Computed band gaps of crystals of 5 elements

We calculated the band gaps of 16 crystals of 5 elements with HSE06@PBE, using GPAW, and collected the results in the table below. The crystal structures used here had been relaxed beforehand with PBEsol. The mean atomic mass in the table comes straight from the formula, not from the calculations.

| crystal | structure | band gap (eV) | mean atomic mass (u) |
|---|---|---|---|
| KCaCO3F | P-6m2 | 6.23 | 22.60 |
| CsRbNa2Be2F8 | P3 | 8.40 | 31.03 |
| BaGaBO3F2 | P6_3/m | 7.19 | 37.98 |
| BaMgAg2P2O8 | P-3m1 | 4.05 | 40.52 |
| HfSiGeSnO8 | Cmm2 | 3.94 | 43.83 |
| BaNaNbSnO6 | F-43m | 5.32 | 46.79 |
| Ba3TaGa3Si2O14 | P321 | 5.77 | 47.06 |
| AlGa3SbAsP2 | Pm | 1.09 | 61.85 |
| AlGaAg2Se2S2 | P-4 | 2.23 | 66.81 |
| BaSrHfPbO6 | Pmmm | 3.30 | 70.66 |
| K2Ag4IBrCl4 | Pm | 3.21 | 71.52 |
| AlGa2In2As4P | Cm | 1.19 | 72.67 |
| Ga5InSb2AsP3 | Pm | 0.98 | 72.90 |
| CsRbSn2Pb2O7 | P3 | 3.91 | 75.55 |
| CsRbSnPbCl6 | P2/m | 2.06 | 75.70 |
| Cs4ZrHfI7Br5 | P1 | 3.08 | 116.07 |

The band gap is largest for CsRbNa2Be2F8 (8.40 eV) and smallest for Ga5InSb2AsP3 (0.98 eV). There is a tendency for a higher mean atomic mass to come with a smaller band gap, with some exceptions. The trend does not hold for CsRbSn2Pb2O7 and AlGa3SbAsP2. The mean atomic mass is 75.55 u for CsRbSn2Pb2O7 and 61.85 u for AlGa3SbAsP2, while the band gap is 3.91 eV for CsRbSn2Pb2O7, which is larger than the 1.09 eV of AlGa3SbAsP2.